Collected here are 9 point defects in crystals that contain titanium together with their distance to the site's neighbours, change in volume per atom and substitution energy, as calculated in MACE with MACE-MPA-0.

| crystal | crystal structure | defect | mean distance to neighbours (Å) | change in volume (%) | substitution energy (eV) |
|---|---|---|---|---|---|
| Ba2TiNbO6 | P4/mmm | N-doped, cell of 40 atoms | 1.99 | 1.3 | 3.15 |
| TiAl3 | I4/mmm | Na-doped, cell of 32 atoms | 2.87 | 1.7 | 2.34 |
| Zr3TiN4 | Pm-3m | Mo-doped, cell of 32 atoms | 2.33 | 0.2 | 2.38 |
| Ti5Se4 | I4/m | Hf-doped, cell of 27 atoms | 2.75 | 1.4 | 0.20 |
| TiNbRu2 | P4/mmm | Co-doped, cell of 32 atoms | 2.67 | -0.4 | 0.52 |
| Ti2NbN3 | I4/mmm | W-doped, cell of 30 atoms | 2.14 | -0.8 | 1.55 |
| TiO2 | I4_1/amd | Na-doped, cell of 54 atoms | 2.30 | 2.0 | 7.56 |
| ZrHfTiN3 | P3m1 | As-doped, cell of 24 atoms | 2.49 | 5.4 | 4.63 |
| TiN | rock salt | Pb-doped, cell of 32 atoms | 2.25 | 4.4 | 8.33 |

Crystals with a higher substitution energy tend to have a larger change in volume per atom as well. Not every pair fits, however. Compared with Na-doped TiAl3, N-doped Ba2TiNbO6 has the higher substitution energy, 3.15 eV against 2.34 eV, and still its change in volume per atom of 1.3 % is smaller than the 1.7 % of Na-doped TiAl3. Another counterexample follows from comparing Mo-doped Zr3TiN4 with Hf-doped Ti5Se4. Although the substitution energy of Mo-doped Zr3TiN4 is higher (2.38 eV against 0.20 eV), the change in volume per atom of Mo-doped Zr3TiN4 is smaller, with 0.2 % compared with 1.4 % for Hf-doped Ti5Se4. If we separate the 3 crystals that contain niobium from the rest, their mean substitution energy is 1.74 eV, compared with 4.24 eV for the rest.